Table of formation energy, bulk modulus, mean nearest-neighbour distance and Young's modulus for crystals that contain oxygen

Here you find 14 crystals that contain oxygen with their formation energy, bulk modulus, mean nearest-neighbour distance and Young's modulus, each calculated with MACE-MPA-0 in MACE.

| crystal | structure | formation energy (eV/atom) | bulk modulus (GPa) | mean nearest-neighbour distance (Å) | Young's modulus (GPa) |
|---|---|---|---|---|---|
| ZrCdB2O6 | R-3 | -2.62 | 124.81 | 1.56 | 139.43 |
| Si4Ge3CO16 | C2 | -2.25 | 28.27 | 1.60 | 77.66 |
| Mg3GeO4 | Cmmm | -2.22 | 142.99 | 2.16 | 164.75 |
| Y4Sb2O | I4/mmm | -1.49 | 76.97 | 2.69 | 82.19 |
| TlSn2SbO6 | Amm2 | -1.45 | 104.68 | 2.13 | 128.41 |
| Mg6SO5 | P2/m | -2.42 | 120.98 | 2.13 | 183.72 |
| Mg4SiSnO8 | F-43m | -2.62 | 157.80 | 1.89 | 206.78 |
| Li2PbO3 | Cmc2_1 | -1.54 | 60.26 | 2.00 | 75.44 |
| KLi2CuO2 | I4mm | -1.40 | 46.01 | 2.02 | 44.91 |
| ZrSi3O8 | Cmmm | -2.80 | 244.86 | 1.82 | 385.35 |
| TiNbO4 | P2_1/c | -2.88 | 191.13 | 2.01 | 192.42 |
| BaCaHf2O6 | Pmm2 | -3.47 | 143.79 | 2.17 | 185.72 |
| ZnSnO2 | C2/m | -1.19 | 67.87 | 2.13 | 63.46 |
| CaZnO2 | P3m1 | -2.19 | 89.57 | 2.06 | 64.67 |

The formation energy is highest for ZnSnO2, at -1.19 eV/atom, and lowest for BaCaHf2O6, at -3.47 eV/atom. Sort the table by Young's modulus, and the formation energy mostly decreases along it. The tendency breaks for TlSn2SbO6 and CaZnO2. With 128.41 GPa against 64.67 GPa, the Young's modulus of TlSn2SbO6 is higher, yet its formation energy (-1.45 eV/atom) is higher than that of CaZnO2 (-2.19 eV/atom). Mg6SO5 (183.72 GPa) and BaCaHf2O6 (185.72 GPa) hardly differ in Young's modulus. Their formation energy values, -2.42 eV/atom and -3.47 eV/atom, differ clearly.

These calculations do not tell us whether all of these crystals can be made. Some of them exist only on paper.